Each of the 8 crystals that contain oxygen in the table has been treated with r2SCAN in VASP 6.6.1, and the maximum atomic spin moment, density of states near the Fermi level and band gap given there are the results of these calculations. For the structures themselves, a prior relaxation with rev-vdW-DF2 was used.

| crystal | structure | max. spin moment of an atom (μB) | DOS within 0.2 eV of the Fermi level (states/eV per atom) | band gap (eV) |
|---|---|---|---|---|
| CoIrSb2O6 | P4mm | 2.702 | 0.54 | 0.0 |
| CoRuSb2O6 | P4mm | 2.740 | 0.46 | 0.0 |
| CoIrBi2O6 | P4mm | 2.702 | 0.39 | 0.0 |
| Cr2GePbO6 | P4mm | 2.292 | 0.36 | 0.0 |
| Cr2SnPbO6 | P4mm | 2.270 | 0.34 | 0.0 |
| Cr2SiPbO6 | P4mm | 2.390 | 0.32 | 0.0 |
| CoIrAs2O6 | P4mm | 2.432 | 0.27 | 0.0 |
| CuGeSn2O4 | Cm | 0.441 | 0.26 | 0.0 |

Within this set, CoRuSb2O6 shows the largest maximum atomic spin moment and CuGeSn2O4 the smallest. Crystals with a higher density of states near the Fermi level tend to have a larger maximum atomic spin moment as well. Counter to this trend, the density of states near the Fermi level of Cr2GePbO6 (0.36 states/eV per atom) is higher than that of CoIrAs2O6 (0.27 states/eV per atom), and yet the maximum atomic spin moment of Cr2GePbO6 (2.292 μB) is smaller than that of CoIrAs2O6 (2.432 μB).